## Calculated minimum direct gap, volume per atom and lattice parameter c of crystals of space group I4_1/a

Calculated values of minimum direct gap, volume per atom and lattice parameter c follow for 9 crystals of space group I4_1/a. Method: r2SCAN+rVV10. Program: the unnamed code. Unlike the other columns, mean atomic mass follows from the formula alone.

| crystal | minimum direct gap (eV) | volume per atom (Å³) | mean atomic mass (u) | c (Å) |
|---|---|---|---|---|
| WPbSe4 | 0.8 | 28.6 | 118 | 16.607 |
| WPbO4 | 3.7 | 14.8 | 76 | 11.924 |
| MoPbO4 | 3.0 | 14.7 | 61 | 11.964 |
| HfGeO4 | 5.2 | 10.3 | 53 | 10.482 |
| ZnWO4 | 2.6 | 10.9 | 52 | 11.275 |
| BaMoO4 | 4.5 | 16.5 | 50 | 12.652 |
| SrMoO4 | 4.1 | 14.4 | 41 | 11.896 |
| YVO4 | 3.2 | 11.7 | 34 | 11.157 |
| ZrSiO4 | 4.8 | 9.8 | 31 | 10.500 |

The smallest lattice parameter c is that of HfGeO4, 10.482 Å. The largest is that of WPbSe4, 16.607 Å. A larger lattice parameter c tends to go with a larger volume per atom, though not in every case. Not every pair follows the tendency. MoPbO4 has a larger lattice parameter c than WPbO4 (11.964 Å and 11.924 Å), but its volume per atom is smaller (14.7 Å³ and 14.8 Å³). Taking the 3 crystals that contain lead, the lattice parameter c averages 13.498 Å, against 11.327 Å for the remainder.